Band gaps of crystals that contain sulfur

We calculated the band gaps of 10 crystals that contain sulfur with LDA, running the calculations in Quantum ESPRESSO. The table gathers the results. The structures used here were relaxed beforehand with PBE, another method. Unlike the other values, the mean atomic mass is simply worked out from the formula of each crystal. Band gaps calculated with LDA are usually smaller than measured ones.

| crystal | band gap (eV) | mean atomic mass (u) |
|---|---|---|
| TaCu3Se3S (R3m) | 1.578 | 80.1 |
| CuPbSO (Pmmm) | 0.000 | 79.7 |
| Cd2Hg2TeSeS2 (Pm) | 0.000 | 112.1 |
| Ag4SeS (Amm2) | 0.541 | 90.4 |
| Cd2SeS (R3m) | 0.340 | 84.0 |
| Li4SO (P4/mmm) | 2.608 | 12.6 |
| ReTeS (F-43m) | 0.000 | 115.3 |
| TaCu3S4 (P-43m) | 1.854 | 62.5 |
| ZnHg2S3 (P3m1) | 0.000 | 93.8 |
| Sc3AlGa4S12 (R3) | 1.126 | 41.3 |

A crystal with a larger band gap will, more often than not, have a lower mean atomic mass. Not every pair follows this rule. Ag4SeS has a larger band gap than CuPbSO (0.541 eV against 0.000 eV), yet its mean atomic mass is higher: 90.4 u against 79.7 u.